**Crystals of four elements: minimum direct gap, effective electron mass and effective hole mass**

The following table contains calculated values of the minimum direct gap, effective electron mass and effective hole mass for 7 crystals of four elements. The calculations were carried out in the unnamed plane-wave code with r2SCAN. Relaxation of the crystal structures had been carried out with LDA in advance. The values of the mean atomic mass follow directly from the chemical formula and are not calculated results.

| crystal | minimum direct gap (eV) | electron mass (mₑ) | mean atomic mass (u) | hole mass (mₑ) |
|---|---|---|---|---|
| LaScNb2O8 (C2) | 3.91 | 1.4 | 41.47 | 1.95 |
| LaNb2AlO8 (C2) | 3.75 | 1.1 | 39.97 | 1.57 |
| Y2ScGaN4 (R-3m) | 1.76 | 0.3 | 43.56 | 0.61 |
| Zn3BeCd4Te8 (Pm) | 1.69 | 0.1 | 104.72 | 0.31 |
| Be2Cd2HgTe5 (R3m) | 1.07 | 0.1 | 108.14 | 0.25 |
| ZnCd2Te2Se (Imm2) | 1.26 | 0.1 | 104.06 | 0.23 |
| Ga2In3As2P3 (Imm2) | 1.02 | 0.1 | 72.67 | 0.16 |

Crystals with a larger effective hole mass mostly have a larger minimum direct gap as well. Be2Cd2HgTe5 and ZnCd2Te2Se run against this tendency. Although Be2Cd2HgTe5 has the larger effective hole mass (0.25 mₑ, compared with 0.23 mₑ for ZnCd2Te2Se), its minimum direct gap of 1.07 eV is smaller than the 1.26 eV of ZnCd2Te2Se.